**Numerical results for crystals of space group Pm that contain oxygen: formation energy and density**

Calculations with PBEsol in SIESTA gave the formation energy and density of 18 crystals of space group Pm that contain oxygen, which the table reports.

```
crystal      formation energy (eV/atom)  density (g/cm³)
In3Ag5O4                         -0.377              7.5
In3Cu5O4                         -0.417              6.8
Pb2SeSO6                         -1.234              6.9
Li5In3O4                         -1.274              4.3
Mg3Cu5O8                         -1.314              4.7
Y2Au2S3O                         -1.496              7.0
Ta3Nb3S4O4                       -1.584              7.4
MgZnCd2O4                        -1.599              5.7
TaNb5S4O4                        -1.646              6.1
Nb3S2O2                          -1.672              5.4
Li8H6BrClO6                      -1.682              1.8
Mg2ZnCdO4                        -1.996              4.7
NbV3O10                          -2.510              3.5
TaNbV2O10                        -2.618              4.4
K2TaNbO6                         -2.767              5.9
Hf2WSiO8                         -2.941              8.8
HfTi2VO8                         -3.042              3.8
ZrHf2SnO8                        -3.219              8.6
```

The density is highest for Hf2WSiO8, at 8.8 g/cm³, and lowest for Li8H6BrClO6, at 1.8 g/cm³. Within this table, knowing the formation energy of a crystal does not indicate its density. For Nb3S2O2 and Li8H6BrClO6, the formation energy nearly coincides (-1.672 eV/atom, -1.682 eV/atom), while the density separates them (5.4 g/cm³, 1.8 g/cm³). Splitting the table gives 3 crystals that contain vanadium, with a mean density of 3.9 g/cm³. The other crystals average 6.1 g/cm³.